**Comparing bulk modulus, shear modulus and band gap in crystals that contain aluminium**

The table below collects the bulk modulus, shear modulus and band gap for 8 crystals that contain aluminium, computed with PBEsol in GPAW 26.7.0. Measured band gaps are usually larger than those calculated with PBEsol.

| crystal | structure | bulk modulus (GPa) | shear modulus (GPa) | band gap (eV) |
|---|---|---|---|---|
| AlN | NiAs type | 253.5 | 187.4 | 4.71 |
| AlIr | CsCl type | 247.5 | 97.7 | 0.00 |
| AlRu2Mo | Heusler | 263.6 | 95.9 | 0.00 |
| AlCu3 | Cu3Au type | 154.4 | 53.1 | 0.00 |
| AlInO3 | Cc | 89.4 | 39.4 | 2.32 |
| Al2InAsP2 | I-4m2 | 75.5 | 38.7 | 1.41 |
| LiAl | Fd-3m | 49.8 | 34.7 | 0.00 |
| Al2GaInSb2As2 | Fmm2 | 57.8 | 30.9 | 0.26 |

Sorting these crystals by band gap tells us nothing clear about their shear modulus.